**The density of states near the Fermi level and work function of films with (110) faces**

The table below holds the density of states near the Fermi level and work function of 12 films with (110) faces. All values were calculated with PBE in SIESTA 5.4.2. The crystal structures had been relaxed beforehand with PBEsol.

| crystal | crystal structure | film | DOS within 0.2 eV of the Fermi level (states/eV per atom) | work function (eV) |
|---|---|---|---|---|
| Al5Ni4Pt(110) | P4/mmm | 8.2 Å | 0.47 | 4.595 |
| Ta2AlGa(110) | Pmmm | 9.3 Å | 0.58 | 4.548 |
| Co3Ru2Si5(110) | P4/mmm | 4.1 Å | 0.64 | 4.899 |
| FeCo(110) | CsCl type | 7.9 Å | 0.64 | 4.566 |
| MnGa(110) | P4/mmm | 7.6 Å | 0.80 | 4.327 |
| VNiPt(110) | Pmmm | 6.4 Å | 0.80 | 4.849 |
| AlFe2Co(110) | P4/mmm | 3.8 Å | 0.84 | 4.325 |
| Al2CoRu(110) | P4/mmm | 6.2 Å | 1.07 | 4.626 |
| YNbPd(110) | I4mm | 4.6 Å | 1.10 | 2.354 |
| Hf(110) | fcc | 14.0 Å | 1.35 | 2.836 |
| Nb(110) | bcc | 4.6 Å | 1.36 | 4.059 |
| Hf2Au(110) | I4/mmm | 6.8 Å | 1.45 | 3.363 |

As a tendency, crystals whose work function is larger have a lower density of states near the Fermi level. A counterexample is VNiPt(110), whose work function of 4.849 eV is larger than the 4.548 eV of Ta2AlGa(110), while its density of states near the Fermi level, 0.80 states/eV per atom, is higher than the 0.58 states/eV per atom found for Ta2AlGa(110). The work function hardly separates Ta2AlGa(110) from Al2CoRu(110), at 4.548 eV and 4.626 eV, while the density of states near the Fermi level does, at 0.58 states/eV per atom and 1.07 states/eV per atom.